The following table holds 7 point defects in crystals that contain carbon. For each of them the density of states near the Fermi level and maximum shift of a host atom were calculated with r2SCAN+SOC, and the program used was the unnamed code.

```
crystal    crystal structure                                              defect  DOS within 0.4 eV of the Fermi level (states/eV per atom)  max. shift of a host atom (Å)
Y8C3N                   R-3m                   N-on-C antisite, cell of 24 atoms                                                        0.7                           0.02
Ti4Al2WC3                R3m                  Al-on-W antisite, cell of 40 atoms                                                        0.3                           0.04
Nb10Si6C               P-31m                    C interstitial, cell of 35 atoms                                                        0.5                           0.13
Zr3NbC2N2               R-3m  Zr vacancy (next to 3 C and 3 N), cell of 31 atoms                                                        0.3                           0.14
NbWSi2C4                P3m1                         W vacancy, cell of 31 atoms                                                        0.3                           0.14
TaNbC2                  R-3m                    H interstitial, cell of 29 atoms                                                        0.3                           0.17
Si4Sn3C3                 R3m           C vacancy (site 3 of 3), cell of 29 atoms                                                        0.2                           1.31
```

On the whole, the density of states near the Fermi level is lower where the maximum shift of a host atom is larger, although this is a tendency and not a strict rule. One exception: the C interstitial in Nb10Si6C has a larger maximum shift of a host atom than the Al-on-W antisite in Ti4Al2WC3 (0.13 Å against 0.04 Å), while its density of states near the Fermi level is higher (0.5 states/eV per atom against 0.3 states/eV per atom). The maximum shift of a host atom ranges from 0.02 Å for the N-on-C antisite in Y8C3N up to 1.31 Å for the C vacancy in Si4Sn3C3.